# Calculated maximum atomic spin moment and maximum gap near the Fermi level of point defects in crystals that contain oxygen

The table lists the maximum atomic spin moment and maximum gap near the Fermi level of 6 point defects in crystals that contain oxygen, calculated with PBEsol in SIESTA 5.4.2. Before the property calculations, each structure was relaxed with r2SCAN.

```
crystal     crystal structure                      defect  max. spin moment of an atom (μB)  max. gap near the Fermi level (eV)
K2BaMgP2O8              P-3m1  Sn-doped, cell of 42 atoms                             0.540                                 3.5
MgO2                     Pa-3   Y-doped, cell of 48 atoms                             0.077                                 2.7
CaSO4                    Cmcm  In-doped, cell of 48 atoms                             0.512                                 3.7
SiO2                 P4_12_12                      25% Fe                             3.146                                 2.4
HfWO5                      Cc  Nb-doped, cell of 28 atoms                             0.545                                 2.2
TiGeO4                   Cmmm                     12.5% N                             0.738                                 0.5
```

Across the table, a larger maximum gap near the Fermi level generally occurs with a smaller maximum atomic spin moment. Exceptions exist. One is Sn-doped K2BaMgP2O8, whose maximum gap near the Fermi level of 3.5 eV is larger than the 2.7 eV of Y-doped MgO2, while its maximum atomic spin moment of 0.540 μB is larger than the 0.077 μB of Y-doped MgO2. The largest maximum gap near the Fermi level in the table belongs to In-doped CaSO4 (3.7 eV), the smallest maximum gap near the Fermi level to TiGeO4 with 12.5% N (0.5 eV).